Mean nearest-neighbour distance and band gap in a set of crystals of space group Imma

For 12 crystals of space group Imma, the mean nearest-neighbour distance and band gap were calculated with LAK using VASP. The results are collected in the following table.

```json
[
  {"crystal": "BaPbO3", "mean nearest-neighbour distance (Å)": 2.3023, "band gap (eV)": 0.361},
  {"crystal": "SrPbO3", "mean nearest-neighbour distance (Å)": 2.2568, "band gap (eV)": 0.707},
  {"crystal": "MgH2", "mean nearest-neighbour distance (Å)": 1.8409, "band gap (eV)": 3.165},
  {"crystal": "SrHfO3", "mean nearest-neighbour distance (Å)": 2.1741, "band gap (eV)": 4.761},
  {"crystal": "NaMnFeO4", "mean nearest-neighbour distance (Å)": 1.9742, "band gap (eV)": 0.819},
  {"crystal": "SrSnO3", "mean nearest-neighbour distance (Å)": 2.1567, "band gap (eV)": 2.702},
  {"crystal": "HfSnS4", "mean nearest-neighbour distance (Å)": 2.5617, "band gap (eV)": 1.038},
  {"crystal": "LiCuPt", "mean nearest-neighbour distance (Å)": 2.6419, "band gap (eV)": 0.000},
  {"crystal": "LiCuPd", "mean nearest-neighbour distance (Å)": 2.6525, "band gap (eV)": 0.000},
  {"crystal": "LiCuAg", "mean nearest-neighbour distance (Å)": 2.7183, "band gap (eV)": 0.000},
  {"crystal": "LaAlO3", "mean nearest-neighbour distance (Å)": 2.0351, "band gap (eV)": 4.345},
  {"crystal": "LiCuAu", "mean nearest-neighbour distance (Å)": 2.6795, "band gap (eV)": 0.000}
]
```

As a rule, though not without exceptions, a larger mean nearest-neighbour distance is accompanied by a smaller band gap. Against this tendency, SrHfO3 has a larger mean nearest-neighbour distance than NaMnFeO4 (2.1741 Å and 1.9742 Å) but a larger band gap (4.761 eV and 0.819 eV). The comparison between HfSnS4 and SrPbO3 yields an additional exception, since HfSnS4 combines the larger mean nearest-neighbour distance (2.5617 Å versus 2.2568 Å) with a band gap that is larger than that of SrPbO3 (1.038 eV versus 0.707 eV). With a mean nearest-neighbour distance of 2.1741 Å, SrHfO3 is nearly matched by SrSnO3 (2.1567 Å) in this respect, yet the band gap differs markedly, being 4.761 eV for SrHfO3 and 2.702 eV for SrSnO3. A comparison of group means shows that the 4 crystals that contain copper average 0.000 eV in band gap, and the others 2.237 eV.